I ran PET-MAD-S 1.6 calculations in UPET 0.3.1 for 19 films with (001) faces, and the table gives the resulting surface energy and mean nearest-neighbour distance.

| crystal | crystal structure | film | surface energy (J/m²) | mean nearest-neighbour distance (Å) |
|---|---|---|---|---|
| SnF2(001) | P2_12_12_1 | 8.2 Å | 0.093 | 2.072 |
| LaTe(001) | rock salt | 16.0 Å | 0.407 | 3.176 |
| GeO2(001) | C2/m | 6.4 Å | 0.413 | 1.801 |
| Li9BiSb2(001) | Immm | 6.9 Å | 0.614 | 2.732 |
| Bi2O3(001) | Pccn | 8.4 Å | 0.999 | 2.088 |
| RuSe2(001) | Pa-3 | 6.0 Å | 1.058 | 2.418 |
| BeAu(001) | P2_13 | 4.7 Å | 1.107 | 2.319 |
| LaSi(001) | Pnma | 12.0 Å | 1.235 | 2.787 |
| Sc2SnO5(001) | Cmcm | 15.7 Å | 1.529 | 2.004 |
| MgAl2Cu(001) | Cmcm | 10.7 Å | 1.559 | 2.515 |
| HfTiSi4(001) | C2/m | 19.2 Å | 1.667 | 2.498 |
| Pd(001) | fcc | 5.8 Å | 1.759 | 2.741 |
| Ta2MoSi6(001) | C222 | 19.6 Å | 2.320 | 2.554 |
| FeSi(001) | P2_13 | 8.8 Å | 2.678 | 2.275 |
| RhRu(001) | C2/m | 13.8 Å | 2.692 | 2.618 |
| Ta(001) | bcc | 9.8 Å | 2.797 | 2.782 |
| HfTi4N5(001) | Immm | 15.1 Å | 3.033 | 2.077 |
| ZrTi2N3(001) | Immm | 18.6 Å | 3.133 | 2.116 |
| Mo(001) | bcc | 9.5 Å | 3.359 | 2.632 |

The mean nearest-neighbour distance did not follow the surface energy in any clear way here.